Listed here are 6 crystals of space group Amm2 with their volume per atom, effective electron mass and minimum direct gap, calculated with PBE in VASP 6.6.1.

```
crystal    volume per atom (Å³)  electron mass (mₑ)  minimum direct gap (eV)
ZrHf2SiO8                  11.2                1.09                    3.690
ZrHf3O8                    11.3                0.93                    4.471
Zr3HfO8                    11.5                0.86                    4.205
Na2CuAgO4                  14.7                0.96                    0.713
BaZr2SnO6                  15.1                0.71                    3.458
Ga4AsP3                    21.5                0.09                    1.098
```

The volume per atom tends to fall as the effective electron mass rises. Na2CuAgO4 and ZrHf3O8 go against this tendency. The effective electron mass of Na2CuAgO4 is larger (0.96 mₑ against 0.93 mₑ), yet its volume per atom is larger (14.7 Å³ against 11.3 Å³).

The calculations say nothing about whether each of these crystals can be made. Some are known only on paper.